This table covers lattice parameter a and maximum zone-centre phonon frequency without LO shift for 7 crystals with the rock-salt structure that contain carbon. The numbers come from calculations. They were run in SIESTA with PW91.

| crystal | a (Å) | max. phonon at Γ, no LO shift (cm⁻¹) |
|---|---|---|
| NbC | 4.49 | 519.24 |
| MoC | 4.38 | 381.60 |
| TaC | 4.49 | 538.47 |
| SnC | 4.88 | 179.53 |
| TiC | 4.34 | 508.93 |
| SiC | 4.08 | 401.42 |
| ZrC | 4.72 | 422.59 |

Sort the crystals by maximum zone-centre phonon frequency without LO shift. The lattice parameter a then shows no clear order. TaC has the highest maximum zone-centre phonon frequency without LO shift in the table, at 538.47 cm⁻¹. SnC has the lowest, at 179.53 cm⁻¹.